**Crystals of space group Pmm2: mean nearest-neighbour distance and formation energy**

Below are the mean nearest-neighbour distance and formation energy of 11 crystals of space group Pmm2. Each value was computed with SevenNet-l3i5 in SevenNet 0.13.0. These calculations say nothing about whether each crystal can be made. Some of the crystals exist only on paper.

```
crystal,mean nearest-neighbour distance (Å),formation energy (eV/atom)
Ga4SbAsP2,2.446,-0.304
Ga2Sb2P3Cl3,2.423,-0.230
SiGe,2.402,0.005
Zr2HfTiN4,2.254,-1.717
TaWCN,2.207,-0.506
Sr2ZrPbO6,2.195,-2.414
CaZr2PbO6,2.127,-2.780
Ca2In2O5,2.103,-2.086
Hf3GeO8,1.959,-2.942
Ta3SbO10,1.948,-2.428
Zr3SiO8,1.926,-2.952
```

In most of the table, where the mean nearest-neighbour distance is larger, the formation energy is higher as well. The tendency does not hold for Ga4SbAsP2 and SiGe. The mean nearest-neighbour distance of Ga4SbAsP2, 2.446 Å, is larger than that of SiGe, 2.402 Å, but its formation energy, -0.304 eV/atom, is lower than the 0.005 eV/atom of SiGe. No crystal in the table exceeds the mean nearest-neighbour distance of Ga4SbAsP2, which is 2.446 Å, and none falls below that of Zr3SiO8, which is 1.926 Å. The mean nearest-neighbour distance hardly differs between TaWCN and Sr2ZrPbO6, 2.207 Å against 2.195 Å, whereas the formation energy differs clearly, -0.506 eV/atom against -2.414 eV/atom.